Defect formation energy and gap between filled and empty levels across point defects in crystals that contain silicon

These are calculated values, not measured ones: defect formation energy and gap between filled and empty levels for 7 point defects in crystals that contain silicon, computed with PBE using VASP.

| crystal | crystal structure | defect | defect formation energy (eV) | gap between filled and empty levels (eV) |
|---|---|---|---|---|
| SiGe7 | P-42m | Si vacancy, −1.5% biaxial strain in the (001) plane, cell of 31 atoms | 2.4 | 0.00 |
| SiGe3 | R-3m | Ge vacancy (site 3 of 3), cell of 31 atoms | 2.2 | 0.00 |
| Si5GeSn2 | Cm | Sn vacancy (next to 1 Ge, 2 Si and 1 Sn), cell of 31 atoms | 2.0 | 0.00 |
| Si3Ge5 | P3m1 | Si vacancy (site 1 of 3), cell of 31 atoms | 2.2 | 0.00 |
| Si7Ge3 | R3m | Cu interstitial, cell of 31 atoms | 1.5 | 0.00 |
| SiO2 | C222_1 | Si vacancy, cell of 35 atoms | 7.2 | 0.81 |
| SnSiO4 | Cmmm | O vacancy (4-fold site), cell of 23 atoms | 3.3 | 2.17 |

There is a tendency for the gap between filled and empty levels to be larger where the defect formation energy is higher. An exception to this is the Si vacancy in SiO2 compared with the O vacancy in SnSiO4. Its defect formation energy is higher (7.2 eV against 3.3 eV), and still its gap between filled and empty levels (0.81 eV) is smaller than that of the O vacancy in SnSiO4 (2.17 eV). The defect formation energy ranges from 1.5 eV for the Cu interstitial in Si7Ge3 up to 7.2 eV for the Si vacancy in SiO2. The defects are neutral, and their energies are for atoms exchanged with the pure elements.